# Outward shift of the neighbours, maximum shift of a host atom and defect formation energy of point defects in crystals that contain silicon

GPAW 26.7.0 calculations with PBE supplied the outward shift of the neighbours, maximum shift of a host atom and defect formation energy of the 10 point defects in crystals that contain silicon tabulated below.

| crystal | crystal structure | defect | mean outward shift of neighbours (Å) | max. shift of a host atom (Å) | defect formation energy (eV) |
|---|---|---|---|---|---|
| SiGe15 | P3m1 | Ge vacancy (site 3 of 15), cell of 47 atoms | -0.3 | 0.410 | 2.305 |
| Si2GeSn | P3m1 | Si vacancy (next to 1 Ge and 3 Sn), cell of 35 atoms | -0.3 | 0.357 | 1.080 |
| WSiC2 | P3m1 | C-on-Si antisite (site 1 of 2), cell of 32 atoms | -0.2 | 0.350 | 3.224 |
| Si4GeC5 | Cm | Ge-on-C antisite (site 5 of 5), cell of 30 atoms | 0.3 | 0.284 | 4.052 |
| Si4Ge | C2/m | Si vacancy (site 2 of 4), cell of 29 atoms | -0.2 | 0.278 | 3.146 |
| La2SiGe | Amm2 | La vacancy (7-fold site), cell of 31 atoms | 0.0 | 0.142 | 2.819 |
| Si5Ge2Sn | R3m | Ge-on-Sn antisite, cell of 32 atoms | -0.1 | 0.130 | -0.439 |
| Si5SnC6 | P3m1 | C vacancy (site 3 of 6), cell of 47 atoms | -0.1 | 0.119 | -0.090 |
| Si2GeN4 | Cc | Ge-on-Si antisite (site 1 of 2), cell of 28 atoms | 0.1 | 0.103 | 2.183 |
| WSi2 | I4/mmm | W-on-Si antisite, cell of 27 atoms | 0.0 | 0.036 | 3.304 |

A larger maximum shift of a host atom goes, on the whole, with a smaller outward shift of the neighbours. The Ge-on-C antisite in Si4GeC5 runs against this tendency: its maximum shift of a host atom of 0.284 Å is larger than that of the C vacancy in Si5SnC6 (0.119 Å), yet its outward shift of the neighbours, 0.3 Å, is larger than the -0.1 Å of the C vacancy in Si5SnC6.

Defect energies are given for neutral defects, with atoms exchanged with the pure elements.